Results for crystals of space group P3m1: elastic constant C33 and Young's modulus

Each of the 12 crystals of space group P3m1 in the table was calculated with MACE-MPA-0 in MACE 0.3.16, and the table gives the resulting elastic constant C33 and Young's modulus.

| crystal | C33 (GPa) | Young's modulus (GPa) |
|---|---|---|
| HfTiVN3 | 404.4 | 326.6 |
| AlWMoC | 336.4 | 250.6 |
| CoPdPt | 347.9 | 211.8 |
| FeCoNi | 309.9 | 173.6 |
| SiGe | 163.4 | 113.4 |
| Mg3Zn2CuO6 | 154.0 | 103.2 |
| Al2Ga6As7P | 149.7 | 87.6 |
| VFe2N3 | 149.1 | 79.6 |
| ZrWC2 | 227.5 | 72.5 |
| VWN2 | 228.2 | 58.4 |
| In2SbP | 95.8 | 52.0 |
| Li3Ag3AsP | 92.6 | 48.1 |

Among these crystals, HfTiVN3 has the highest Young's modulus, 326.6 GPa, and Li3Ag3AsP has the lowest, 48.1 GPa. There is a general tendency for a higher elastic constant C33 to go with a higher Young's modulus.

A departure from this pattern is seen for VWN2 and Mg3Zn2CuO6. Their elastic constants C33 are 228.2 GPa and 154.0 GPa, so VWN2 has the higher elastic constant C33, but the Young's moduli are 58.4 GPa and 103.2 GPa, so the Young's modulus of VWN2 is lower. Here, too, the tendency does not hold. For ZrWC2, the elastic constant C33 is higher than for Al2Ga6As7P (227.5 GPa and 149.7 GPa), whereas the Young's modulus is lower (72.5 GPa and 87.6 GPa). Separating the table into crystals that contain phosphorus and those that do not gives mean Young's moduli of 62.6 GPa for the 3 in the first group and 154.4 GPa for the rest.

Calculations of this kind do not show whether all of these crystals can be made, and some of them exist only on paper.